# Calculated density and minimum optical phonon frequency of crystals of two elements

Here we summarize HSE06 calculations in the unnamed code of the density and minimum optical phonon frequency for 15 crystals of two elements.

```json
[
  {"crystal": "TiS2", "structure": "P4_2/mnm", "density (g/cm³)": 3.2, "min. optical phonon at Γ (cm⁻¹)": -73},
  {"crystal": "CoMo", "structure": "Pmma", "density (g/cm³)": 10.4, "min. optical phonon at Γ (cm⁻¹)": 48},
  {"crystal": "Pt2Mo", "structure": "I4/mmm", "density (g/cm³)": 17.6, "min. optical phonon at Γ (cm⁻¹)": 48},
  {"crystal": "In2Ni", "structure": "P4/mmm", "density (g/cm³)": 8.2, "min. optical phonon at Γ (cm⁻¹)": 76},
  {"crystal": "BaO", "structure": "P6_3/mmc", "density (g/cm³)": 5.2, "min. optical phonon at Γ (cm⁻¹)": 82},
  {"crystal": "Ti2V", "structure": "Cmcm", "density (g/cm³)": 5.2, "min. optical phonon at Γ (cm⁻¹)": 83},
  {"crystal": "PtRu", "structure": "P4/nmm", "density (g/cm³)": 17.4, "min. optical phonon at Γ (cm⁻¹)": 95},
  {"crystal": "Ni5Sn", "structure": "R32", "density (g/cm³)": 9.6, "min. optical phonon at Γ (cm⁻¹)": 97},
  {"crystal": "GaCu7", "structure": "Fm-3m", "density (g/cm³)": 8.7, "min. optical phonon at Γ (cm⁻¹)": 101},
  {"crystal": "Nb2Mo3", "structure": "I4/mmm", "density (g/cm³)": 9.7, "min. optical phonon at Γ (cm⁻¹)": 108},
  {"crystal": "MoP", "structure": "P6_3/mmc", "density (g/cm³)": 7.5, "min. optical phonon at Γ (cm⁻¹)": 122},
  {"crystal": "TiSn", "structure": "NiAs type", "density (g/cm³)": 6.3, "min. optical phonon at Γ (cm⁻¹)": 124},
  {"crystal": "Al2Ru", "structure": "Fddd", "density (g/cm³)": 6.3, "min. optical phonon at Γ (cm⁻¹)": 134},
  {"crystal": "WMo3", "structure": "Immm", "density (g/cm³)": 12.6, "min. optical phonon at Γ (cm⁻¹)": 137},
  {"crystal": "GeO2", "structure": "rutile", "density (g/cm³)": 6.2, "min. optical phonon at Γ (cm⁻¹)": 173}
]
```

The minimum optical phonon frequency spans from -73 cm⁻¹ for TiS2 to 173 cm⁻¹ for GeO2. We see no clear trend linking the minimum optical phonon frequency to the density in this set. If we split the table, the 3 crystals that contain titanium come to a mean minimum optical phonon frequency of 45 cm⁻¹, compared with 102 cm⁻¹ for the remaining ones. The table lists imaginary phonon frequencies as negative numbers. A structure with any of these is not stable in the form shown.